Here, 10 point defects in crystals that contain gold are listed with their distance to the site's neighbours and change in volume per atom. Each value was computed with PET-OMat-S in UPET 0.3.1.

```
crystal	crystal structure	defect	mean distance to neighbours (Å)	change in volume (%)
Zr3HfIn6Au6	I-42m	16.7% Sn	3.106	0.1
TiAu	P4/nmm	Zr-doped, cell of 32 atoms	3.046	1.1
LuInAu2	Heusler	Ag-doped, cell of 32 atoms	3.023	0.1
NbAu2	P6/mmm	Hf-doped, cell of 27 atoms	3.020	0.7
ScAuSi	P-6m2	25% Ti	2.928	-3.0
Au	fcc	3.7% Co	2.884	-1.1
InAuSb2	R3m	Mg-doped, cell of 28 atoms	2.835	-0.6
In3Au4Sn3	P3m1	25% Pt	2.813	-3.0
Zn5Au	P-62m	6.67% Al	2.808	1.4
CuAu3	P4/mmm	Fe-doped, cell of 32 atoms	2.787	0.3
```

Knowing the distance to the site's neighbours of a crystal in this table does not help much to guess its change in volume per atom. A similar distance to the site's neighbours does not mean a similar change in volume per atom. In3Au4Sn3 with 25% Pt and Zn5Au with 6.67% Al show this with a distance to the site's neighbours of 2.813 Å and 2.808 Å, but a change in volume per atom of -3.0 % and 1.4 %.